Below are 6 crystals that contain tellurium with their mean nearest-neighbour distance and net spin moment per atom. All values are calculated, with PBEsol in GPAW 26.7.0.

```json
[
  {"crystal": "MnCdTe2 (P4/mmm)", "mean nearest-neighbour distance (Å)": 2.92, "net moment per atom (μB)": 1.17},
  {"crystal": "MnZnTe2 (P4/mmm)", "mean nearest-neighbour distance (Å)": 2.81, "net moment per atom (μB)": 0.00},
  {"crystal": "VTe2 (CdI2 type)", "mean nearest-neighbour distance (Å)": 2.67, "net moment per atom (μB)": 0.19},
  {"crystal": "MnAl2Te4 (Fmm2)", "mean nearest-neighbour distance (Å)": 2.64, "net moment per atom (μB)": 0.00},
  {"crystal": "TiZnCu2Te4 (Aem2)", "mean nearest-neighbour distance (Å)": 2.55, "net moment per atom (μB)": 0.02},
  {"crystal": "Fe4Sb2TeSe (P-6m2)", "mean nearest-neighbour distance (Å)": 2.49, "net moment per atom (μB)": 0.63}
]
```

No crystal here has a mean nearest-neighbour distance above that of MnCdTe2 (2.92 Å) or below that of Fe4Sb2TeSe (2.49 Å). I see no clear relation between the mean nearest-neighbour distance and the net spin moment per atom in this table.